For this table we took 6 crystals that contain tin and ran PBEsol calculations in VASP to get their volume per atom, formation energy, Fermi velocity and density of states near the Fermi level.

```
crystal,volume per atom (Å³),formation energy (eV/atom),mean Fermi velocity (×10⁵ m/s),DOS within 0.2 eV of the Fermi level (states/eV per atom)
Ag2AuSn (P4/mmm),18.26,-0.0643,11.1,0.3
AgAu2Sn (F-43m),18.56,-0.0371,9.3,0.3
ZnNiSn2 (P-3m1),18.69,-0.1930,8.9,0.4
MgCdAgSn (F-43m),21.07,0.0037,10.6,0.5
CuSn3 (P4/mmm),22.17,0.0600,10.9,0.4
ErAgSn (half-Heusler),24.78,-0.5433,0.7,2.8
```

- On the whole, formation energy and Fermi velocity moved together here. Where the formation energy was higher, the Fermi velocity was mostly higher.
- Take MgCdAgSn and Ag2AuSn. MgCdAgSn had a higher formation energy (0.0037 eV/atom vs. −0.0643 eV/atom) but a lower Fermi velocity (10.6 ×10⁵ m/s vs. 11.1 ×10⁵ m/s), which went against the trend.
- Of all the crystals, CuSn3 had the highest formation energy, 0.0600 eV/atom, and ErAgSn had the lowest formation energy, −0.5433 eV/atom.